The effective hole mass and band gap given here for 12 crystals of three elements are computed values. They come from optB88-vdW calculations carried out with SIESTA 5.4.2. The atomic positions and cell shapes were taken from a prior PBE+D3(BJ) relaxation.

| crystal | structure | hole mass (mₑ) | band gap (eV) |
|---|---|---|---|
| GaInSe2 | R3m | 0.11 | 0.31 |
| GaInSe2 | P6_3mc | 0.12 | 0.37 |
| In3Se2S | Cm | 0.15 | 0.44 |
| Hf2SeS3 | P3m1 | 0.30 | 0.53 |
| Sn5Se3S7 | P3m1 | 0.58 | 0.55 |
| Sn3Se4S2 | Cm | 0.65 | 0.55 |
| Sn4SeS7 | Pm | 0.73 | 1.00 |
| WSeS | P-3m1 | 0.74 | 0.76 |
| MoSeS | P-6m2 | 0.78 | 0.68 |
| MoSeS | Imm2 | 0.82 | 0.73 |
| W2TeSe3 | P3m1 | 0.92 | 0.74 |
| AlB7N8 | P-6m2 | 1.34 | 2.56 |

Crystals with a larger effective hole mass tend to have a larger band gap. The trend is not strict. MoSeS (Imm2) and Sn4SeS7 run against this trend. MoSeS (Imm2) has the larger effective hole mass (0.82 mₑ against 0.73 mₑ). Yet its band gap is smaller, at 0.73 eV against 1.00 eV.